# Computed effective electron mass, mean nearest-neighbour distance, density and effective hole mass across crystals that contain aluminium

The calculations used PBE in GPAW and cover 8 crystals that contain aluminium. For each, the table gives the effective electron mass, mean nearest-neighbour distance, density and effective hole mass.

```
crystal    structure  electron mass (mₑ)  mean nearest-neighbour distance (Å)  density (g/cm³)  hole mass (mₑ)
Cs2Al2SO3       R-3m               0.344                               2.2619              3.9             1.9
NaAlAsI         Fmmm               0.157                               2.7754              3.7             1.1
Y2ScAlO6         R-3               0.893                               2.0077              4.9             1.0
LiAlS2         I-42d               0.443                               2.3225              2.0             0.7
AlGa2N3        I-4m2               0.192                               1.9507              4.9             0.4
AlGaB4As6         Cm               0.348                               2.1592              4.8             0.2
AlInBAs2P     C222_1               0.127                               2.3106              4.4             0.2
AlInAs2        P-4m2               0.035                               2.5401              4.6             0.1
```

There is a tendency for the mean nearest-neighbour distance to be smaller where the density is higher. The tendency does not hold for AlInAs2 and Cs2Al2SO3. Although AlInAs2 has a higher density, 4.6 g/cm³ compared with 3.9 g/cm³, its mean nearest-neighbour distance of 2.5401 Å is larger than the 2.2619 Å of Cs2Al2SO3. Measured volumes are usually slightly smaller than those from PBE. The densities reported here are thus expected to be slightly too low.